**Calculated maximum gap near the Fermi level and change in volume per atom for gallium-doped crystals that contain germanium**

Calculations with PBEsol, performed in GPAW, provide the maximum gap near the Fermi level and change in volume per atom of the 13 gallium-doped crystals that contain germanium tabulated below.

| crystal | crystal structure | defect | max. gap near the Fermi level (eV) | change in volume (%) |
|---|---|---|---|---|
| Si3Ge2 | Cm | Ga-doped, cell of 30 atoms | 0.47 | 0.563 |
| Si7Ge6C | R3 | Ga-doped, cell of 28 atoms | 0.36 | 0.452 |
| Si3Ge | C2/m | Ga-doped, cell of 32 atoms | 0.34 | 0.121 |
| Si3Ge7 | R3m | Ga-doped, cell of 30 atoms | 0.23 | 0.428 |
| SiGe | Cc | Ga-doped, cell of 32 atoms | 0.29 | 0.571 |
| Si2Ge | P3m1 | Ga-doped, cell of 24 atoms | 0.28 | 0.610 |
| Li2GePbS4 | I-42m | Ga-doped, cell of 32 atoms | 2.09 | −0.083 |
| Si3Ge5 | Pmm2 | Ga-doped, cell of 32 atoms | 0.34 | 0.009 |
| Ge6Te5S | P1 | Ga-doped, cell of 24 atoms | 0.21 | −1.351 |
| SiGe2 | C2/m | Ga-doped, +0.5% biaxial strain in the (001) plane, cell of 36 atoms | 0.34 | −0.063 |
| GeC | P3m1 | Ga-doped, cell of 30 atoms | 1.66 | 0.467 |
| Si4GeC5 | I-4 | Ga-doped, cell of 40 atoms | 1.39 | 0.353 |
| SiGeSn2C4 | P-4m2 | Ga-doped, cell of 32 atoms | 1.13 | −1.313 |

Of all crystals listed, Ga-doped Si2Ge shows the largest change in volume per atom (0.610 %). At the other end of the range stands Ga-doped Ge6Te5S, with −1.351 %. Knowledge of the maximum gap near the Fermi level of a crystal in this table gives little indication of its change in volume per atom.